# Table of defect formation energy, maximum shift of a host atom and outward shift of the neighbours for calcium vacancies

The unnamed code was used with r2SCAN+rVV10 for all entries. The table holds defect formation energy, maximum shift of a host atom and outward shift of the neighbours. It covers 7 calcium vacancies.

| crystal | crystal structure | defect | defect formation energy (eV) | max. shift of a host atom (Å) | mean outward shift of neighbours (Å) |
|---|---|---|---|---|---|
| CaNi3O4 | Pm-3n | Ca vacancy, cell of 31 atoms | 6.7 | 0.06 | 0.01 |
| CaCuP | P6_3/mmc | Ca vacancy, cell of 23 atoms | 3.8 | 0.08 | -0.02 |
| SrCaCu2P2 | P-3m1 | Ca vacancy, cell of 23 atoms | 3.9 | 0.09 | -0.03 |
| CaC2 | I4/mmm | Ca vacancy, cell of 47 atoms | 9.1 | 0.12 | 0.04 |
| CaSO4 | Cmcm | Ca vacancy, cell of 47 atoms | 12.3 | 0.13 | 0.07 |
| Ca3SnO | Pm-3m | Ca vacancy, cell of 34 atoms | 2.6 | 0.18 | 0.17 |
| CaCl2O4 | – | Ca vacancy, sheet, cell of 27 atoms | 9.1 | 0.44 | 0.40 |

Among these crystals, the Ca vacancy in CaCl2O4 has the largest maximum shift of a host atom. The Ca vacancy in CaNi3O4 has the smallest one. The maximum shift of a host atom tends to follow the outward shift of the neighbours. Crystals whose outward shift of the neighbours is larger mostly have a maximum shift of a host atom that is larger. Not every pair fits. The Ca vacancy in CaNi3O4 has the larger outward shift of the neighbours, 0.01 Å compared with -0.03 Å for the Ca vacancy in SrCaCu2P2. Its maximum shift of a host atom, 0.06 Å, is smaller than the 0.09 Å of the Ca vacancy in SrCaCu2P2.

Defects are treated as neutral. Any atom added or removed is exchanged with its pure element.